Below are the effective electron mass and effective hole mass for 15 crystals of three elements. I computed every value with PBE+D3(BJ) in CP2K. All geometries come from an earlier relaxation with r2SCAN.

| crystal | structure | electron mass (mₑ) | hole mass (mₑ) |
|---|---|---|---|
| Si11GeN16 | P1 | 0.67 | 1.43 |
| K2SnBr6 | P4/mnc | 0.45 | 1.26 |
| K2PbBr6 | P4/mnc | 0.38 | 1.33 |
| CsCu2Br3 | Cmcm | 0.32 | 1.94 |
| Mg2Ge3O8 | C2/m | 0.32 | 2.60 |
| Al2B3Sb5 | C2 | 0.30 | 0.19 |
| LiInSe2 | I-42d | 0.21 | 0.44 |
| MgCd2S3 | Imm2 | 0.18 | 0.45 |
| LiInTe2 | I-42d | 0.17 | 0.32 |
| Al3SbAs2 | I-4m2 | 0.14 | 0.21 |
| MgCd2Te3 | Imm2 | 0.09 | 0.21 |
| Cd3Se2S | R3 | 0.08 | 0.22 |
| AlGa4As5 | R3m | 0.04 | 0.10 |
| Al2Ga3Sb5 | C2 | 0.04 | 0.09 |
| Al2In3Sb5 | C2 | 0.02 | 0.06 |

The effective hole mass and the effective electron mass tend to rise together in this table, although a few rows break the pattern. Compare LiInTe2 and Al2B3Sb5. The effective hole mass of LiInTe2 is larger (0.32 mₑ against 0.19 mₑ), and still its effective electron mass is smaller (0.17 mₑ against 0.30 mₑ). The same kind of break shows up for CsCu2Br3 and K2SnBr6. With 1.94 mₑ, CsCu2Br3 has a larger effective hole mass than K2SnBr6 with 1.26 mₑ, but CsCu2Br3 ends up with the smaller effective electron mass, 0.32 mₑ versus 0.45 mₑ.